Maximum atomic spin moment and degree of spin polarisation near the Fermi level in crystals of space group P4/mmm

The table below lists the maximum atomic spin moment and degree of spin polarisation near the Fermi level of 7 crystals of space group P4/mmm. I calculated all values with LDA in FLEUR.

| crystal | max. spin moment of an atom (μB) | degree of spin polarisation (%) |
|---|---|---|
| Fe5Co3Pd2 | 2.6 | 48.3 |
| Fe5Co3Pt2 | 2.6 | 34.3 |
| Fe5Co3Ni2 | 2.6 | 64.1 |
| Mn2Fe5Co3 | 2.5 | 11.5 |
| Ta2MnFe | 0.7 | 45.7 |
| ScTa2Fe | 0.6 | 1.3 |
| HfTa2Fe | 0.6 | 0.6 |

I see a general tendency for the degree of spin polarisation near the Fermi level to be higher when the maximum atomic spin moment is larger. It is a tendency, not a law. The tendency does not hold for Fe5Co3Pt2 compared with Ta2MnFe. Although the maximum atomic spin moment of Fe5Co3Pt2 is larger (2.6 μB against 0.7 μB), its degree of spin polarisation near the Fermi level, 34.3 %, is lower than the 45.7 % of Ta2MnFe.

Consider Fe5Co3Ni2 64.1 %, Fe5Co3Pd2 48.3 %, Fe5Co3Pt2 34.3 %. Each step swaps one element for the next one down its group, and each step brings a fall in degree of spin polarisation near the Fermi level. The degrees of spin polarisation near the Fermi level range from 0.6 % for HfTa2Fe up to 64.1 % for Fe5Co3Ni2.